# Calculation of elastic constant C12 and formation energy for crystals of space group P3m1

The table lists the elastic constant C12 and formation energy of 19 crystals of space group P3m1, as calculated at the MACE-MPA-0 level with MACE.

| crystal | C12 (GPa) | formation energy (eV/atom) |
|---|---|---|
| ZrTaC | 97.81 | -0.5875 |
| Co3Ni4Cu | 154.09 | 0.0250 |
| CoNi2Cu | 151.53 | 0.0406 |
| MnWAsP | 103.48 | -0.2590 |
| Cu2Au4Pd3Sn3 | 85.42 | 0.0199 |
| NbMoN | 158.77 | -0.4969 |
| TaMo7N8 | 220.97 | -0.4537 |
| CoNi3PtGe | 184.00 | -0.0940 |
| Hg6SeS5 | 39.90 | -0.1463 |
| Ag5Pd4Sn3 | 81.40 | -0.2250 |
| LiYSeO | 68.72 | -2.2067 |
| Cu5AuI6 | 30.11 | -0.2345 |
| AlCoCu | 94.43 | -0.0353 |
| LaGd3S6 | 61.73 | -2.0343 |
| Hf2NbC2N | 163.35 | -1.1395 |
| LaAgTeO | 65.35 | -1.5728 |
| Al3NiPt | 95.38 | -0.7869 |
| Al2GaSbAs2N2 | 81.84 | -0.1752 |
| NiCuSn2 | 78.36 | -0.1356 |

The elastic constant C12 and the formation energy appear to be unrelated within this set. Of all entries, CoNi2Cu has the highest formation energy and LiYSeO the lowest, with 0.0406 eV/atom and -2.2067 eV/atom respectively. The 6 crystals that contain copper have a mean formation energy of -0.0533 eV/atom, while the mean for the others is -0.7829 eV/atom.

No conclusion on whether each of these crystals can be made is drawn from calculations of this kind. Some exist only on paper.